Computed elastic constant C13, volume per atom and bulk modulus in crystals of space group R-3m

This table summarizes calculated values of elastic constant C13, volume per atom and bulk modulus for 14 crystals of space group R-3m. Each value comes from PBE, as implemented in VASP 6.6.1.

```
crystal   C13 (GPa)  volume per atom (Å³)  bulk modulus (GPa)
Hf2Si          92.2                 20.97                 107
AgAu           90.6                 17.85                 114
Ti2Si          88.4                 17.47                 101
ZnSiN2         87.1                  8.81                 230
Zr2Si          78.0                 21.74                  95
Cd2SeS         47.2                 22.22                  66
LiAsO2         43.4                 10.86                  96
MgPb3Se4       37.2                 27.72                  50
KBiO2          37.0                 18.01                  67
LiScF4         36.9                 11.49                  64
Sr2NF          27.6                 19.47                  54
Li7Ag2N3       21.8                 11.81                  63
LiBiTe2        18.1                 29.98                  30
CsRbCl2        10.1                 40.86                  13
```

In most cases, a crystal with a higher elastic constant C13 than another also has a higher bulk modulus. An example of an exception is provided by Hf2Si and ZnSiN2. The elastic constant C13 is higher for Hf2Si (92.2 GPa) than for ZnSiN2 (87.1 GPa), but the bulk modulus is lower for Hf2Si, at 107 GPa against 230 GPa. For the 4 entries that contain silicon, the mean bulk modulus comes to 133 GPa. The other entries average 62 GPa. The series Ti2Si 101 GPa, Zr2Si 95 GPa, Hf2Si 107 GPa shows no steady trend in bulk modulus as one element descends its group. Consider Ti2Si and ZnSiN2: their elastic constants C13 nearly coincide (88.4 GPa and 87.1 GPa), whereas the bulk modulus is 101 GPa for the former and 230 GPa for the latter.